For 16 films that contain potassium, the table gives the band gap, mean nearest-neighbour distance, electron affinity and ionisation energy that VASP 6.6.1 yields at the r2SCAN level.

| crystal | crystal structure | film | band gap (eV) | mean nearest-neighbour distance (Å) | electron affinity (eV) | ionisation energy (eV) |
|---|---|---|---|---|---|---|
| KClO3(010) | P2_1/m | 11.2 Å | 5.7 | 1.73 | 1.280 | 7.02 |
| K2PtBr6(111) | Fm-3m | 6.1 Å | 1.8 | 2.69 | 4.749 | 6.57 |
| K5Br2Cl3(100) | C2/m | 19.9 Å | 4.4 | 3.11 | 2.139 | 6.56 |
| KNO3(11-20) | R3m | 8.3 Å | 3.6 | 1.56 | 2.820 | 6.41 |
| KCSN(010) | Pbcm | 9.9 Å | 4.7 | 1.71 | 1.461 | 6.20 |
| KSeCN(010) | Pbcm | 13.4 Å | 4.2 | 1.76 | 1.651 | 5.83 |
| K2Zn6O7(100) | P4_2/mnm | 10.8 Å | 1.6 | 2.02 | 3.612 | 5.18 |
| K2S3(100) | Cmc2_1 | 3.6 Å | 2.3 | 2.45 | 2.649 | 4.93 |
| KSbS2(001) | C2/c | 8.8 Å | 1.6 | 2.61 | 3.157 | 4.77 |
| KInS2(11-20) | R-3m | 5.9 Å | 2.2 | 2.66 | 2.599 | 4.76 |
| KBiS2(11-20) | R-3m | 6.2 Å | 1.0 | 2.86 | 3.336 | 4.33 |
| KSb2(010) | C2/m | 8.4 Å | 0.5 | 3.05 | 3.545 | 4.00 |
| KMgBi(100) | P4/nmm | 7.3 Å | 0.7 | 3.13 | 2.968 | 3.69 |
| KCdSb(100) | P4/nmm | 19.2 Å | 0.5 | 3.13 | 2.824 | 3.34 |
| K4HgP2(11-20) | R-3m | 11.2 Å | 0.9 | 2.85 | 1.812 | 2.71 |
| K2O(110) | antifluorite | 9.0 Å | 1.4 | 2.66 | 1.072 | 2.47 |

Crystals with a larger band gap mostly have a higher ionisation energy as well. An exception is KSeCN(010), whose band gap of 4.2 eV is larger than that of K2PtBr6(111) (1.8 eV), while its ionisation energy, 5.83 eV, is lower than that of K2PtBr6(111), 6.57 eV. A similar exception appears for K2O(110) and KSb2(010): the band gap of K2O(110) is larger than that of KSb2(010) (1.4 eV against 0.5 eV), but the ionisation energy of K2O(110) is lower (2.47 eV against 4.00 eV). Splitting the table, we find a mean band gap of 4.2 eV for the 3 crystals that contain nitrogen and of 1.9 eV for all others.